### Calculation record: defect formation energy, maximum shift of a host atom and outward shift of the neighbours of point defects in crystals that contain indium

The table lists the calculated defect formation energy, maximum shift of a host atom and outward shift of the neighbours of 10 point defects in crystals that contain indium. All values were obtained with PBE in the unnamed plane-wave code.

| crystal | crystal structure | defect | defect formation energy (eV) | max. shift of a host atom (Å) | mean outward shift of neighbours (Å) |
|---|---|---|---|---|---|
| AlGaIn2N4 | Pm | Al vacancy, cell of 31 atoms | 8.820 | 0.4 | 0.331 |
| Sc2Al2InN5 | Cm | Al vacancy (6-fold site), cell of 29 atoms | 6.912 | 0.6 | 0.222 |
| YGaIn2N4 | Cm | Ga vacancy, cell of 31 atoms | 6.365 | 0.4 | 0.368 |
| Y2Sc3InN6 | Pm | N vacancy (site 6 of 6), cell of 35 atoms | 2.877 | 0.2 | 0.018 |
| In4AsP3 | P-43m | As vacancy, cell of 31 atoms | 2.586 | 0.3 | -0.262 |
| AlGa2In3As3P3 | P31m | In-on-P antisite, cell of 36 atoms | 2.292 | 0.3 | 0.172 |
| GaIn2SbAs2 | P3m1 | Sb vacancy (next to 3 Ga and 1 In), cell of 35 atoms | 2.061 | 2.9 | -0.695 |
| In4Sb3As | P-43m | As-on-In antisite, cell of 32 atoms | 1.197 | 0.1 | -0.048 |
| AlIn5Sb4N2 | Pm | N vacancy (site 1 of 2), cell of 23 atoms | -0.340 | 0.6 | -0.124 |
| Li2In2Ag | R3m | Li-on-In antisite (next to 4 Ag, 3 In and 7 Li), cell of 35 atoms | -0.363 | 0.5 | -0.086 |

In most cases, a larger outward shift of the neighbours goes with a higher defect formation energy. The tendency does not hold for the As-on-In antisite in In4Sb3As compared with the As vacancy in In4AsP3. Although the outward shift of the neighbours of the As-on-In antisite in In4Sb3As is larger, at -0.048 Å against -0.262 Å, its defect formation energy of 1.197 eV is lower than the 2.586 eV of the As vacancy in In4AsP3. The Li-on-In antisite in Li2In2Ag and the Sb vacancy in GaIn2SbAs2 form another exception. Of the two, the Li-on-In antisite in Li2In2Ag has the larger outward shift of the neighbours, -0.086 Å against -0.695 Å, but its defect formation energy of -0.363 eV is lower than the 2.061 eV of the Sb vacancy in GaIn2SbAs2. In the table, the outward shift of the neighbours of the Ga vacancy in YGaIn2N4 (0.368 Å) is the largest, and that of the Sb vacancy in GaIn2SbAs2 (-0.695 Å) the smallest.

Defect energies are given for neutral defects, with atoms exchanged with the pure elements.